For each of the 8 point defects in crystals that contain sulfur below, the maximum atomic spin moment and maximum gap near the Fermi level were calculated with PBEsol, using GPAW. All structures used here had previously been relaxed with r2SCAN.

```
crystal    crystal structure                                               defect  max. spin moment of an atom (μB)  max. gap near the Fermi level (eV)
CuInS2                 I-42d                            W-doped, cell of 40 atoms                             0.591                               0.261
Mg2SeS                   R3m  Mg vacancy (next to 3 S and 1 Se), cell of 31 atoms                             0.304                               2.284
NbS2I2                     –                                      8.33% Te, sheet                             0.285                               1.002
MgSc2S4               spinel                           Ti-doped, cell of 28 atoms                             0.577                               1.016
TiSnS4                   I-4                           In-doped, cell of 30 atoms                             0.085                               1.020
ZnCd5Te5S               P3m1           Cd vacancy (site 4 of 5), cell of 35 atoms                             0.002                               0.766
CdS              zinc blende                           Fe-doped, cell of 32 atoms                             3.207                               0.799
NaLi3S2                Fd-3m                     S interstitial, cell of 25 atoms                             0.330                               1.774
```

Knowing the maximum atomic spin moment of a crystal in this set gives little indication of its maximum gap near the Fermi level. The Mg vacancy in Mg2SeS has the largest maximum gap near the Fermi level in the table, at 2.284 eV, while W-doped CuInS2 has the smallest, at 0.261 eV.